**Results for point defects in crystals that contain gallium: maximum gap near the Fermi level, defect formation energy, maximum shift of a host atom and outward shift of the neighbours**

With VASP 6.6.1, the maximum gap near the Fermi level, defect formation energy, maximum shift of a host atom and outward shift of the neighbours were computed at the PBEsol level for 14 point defects in crystals that contain gallium, which are collected in the following table.

| crystal | crystal structure | defect | max. gap near the Fermi level (eV) | defect formation energy (eV) | max. shift of a host atom (Å) | mean outward shift of neighbours (Å) |
|---|---|---|---|---|---|---|
| Al3GaAs2P2 | Cm | Al-on-Ga antisite, cell of 32 atoms | 1.317 | -0.305 | 0.008 | 0.00 |
| GaAlN2 | R-3m | Ga-on-Al antisite, cell of 32 atoms | 1.655 | 2.513 | 0.034 | 0.03 |
| Al2GaInN4 | Pm | Ga-on-Al antisite (site 1 of 2), cell of 32 atoms | 1.754 | 1.825 | 0.050 | 0.05 |
| Zn2AlGa3O8 | R-3m | Al-on-Ga antisite, cell of 28 atoms | 2.867 | -2.923 | 0.063 | -0.06 |
| AlGa2As2P | I-4m2 | As-on-P antisite, cell of 30 atoms | 1.243 | 0.144 | 0.069 | 0.07 |
| MgAlGaO4 | Imma | Al-on-Mg antisite, cell of 28 atoms | 3.656 | 1.885 | 0.141 | -0.13 |
| AlGaIn2N4 | I-4 | In-on-Ga antisite, cell of 32 atoms | 0.909 | 1.444 | 0.162 | 0.16 |
| GaInN2 | P3m1 | N vacancy (next to 1 Ga and 3 In), cell of 35 atoms | 1.130 | 1.523 | 0.167 | -0.08 |
| ZnGa6SiN8 | P-42m | N vacancy (next to 3 Ga and 1 Si), cell of 31 atoms | 1.203 | 4.307 | 0.193 | -0.05 |
| Ga4As3P | Cm | Ga vacancy (site 2 of 4), cell of 31 atoms | 0.474 | 3.110 | 0.238 | -0.22 |
| AlGaAg2Te4 | I-4 | Al vacancy, cell of 31 atoms | 0.655 | 2.512 | 0.242 | -0.24 |
| Na2AlGaO4 | Pc | O vacancy (site 4 of 4), cell of 31 atoms | 2.977 | 4.358 | 0.276 | -0.25 |
| Al2Ga2InN5 | Cm | Al vacancy (site 2 of 2), cell of 29 atoms | 1.078 | 9.233 | 0.283 | 0.25 |
| Al4GaAs5 | I-4 | As vacancy (next to 3 Al and 1 Ga), cell of 29 atoms | 0.725 | 3.787 | 0.439 | -0.30 |

The highest defect formation energy in the table is found for the Al vacancy in Al2Ga2InN5 (9.233 eV), the lowest for the Al-on-Ga antisite in Zn2AlGa3O8 (-2.923 eV). The maximum shift of a host atom and the defect formation energy largely increase together: the higher the defect formation energy, the larger the maximum shift of a host atom in most cases. An exception to this tendency is the Ga-on-Al antisite in GaAlN2: its defect formation energy is higher than that of the In-on-Ga antisite in AlGaIn2N4 (2.513 eV against 1.444 eV), yet its maximum shift of a host atom is smaller (0.034 Å against 0.162 Å). The defect formation energy of the Ga-on-Al antisite in GaAlN2 is 2.513 eV and that of the Al vacancy in AlGaAg2Te4 is 2.512 eV, so the two are close in this respect. Their maximum shift of a host atom, however, is 0.034 Å and 0.242 Å respectively. Only neutral defects are included, and their energies are taken relative to the pure elements with which atoms are exchanged.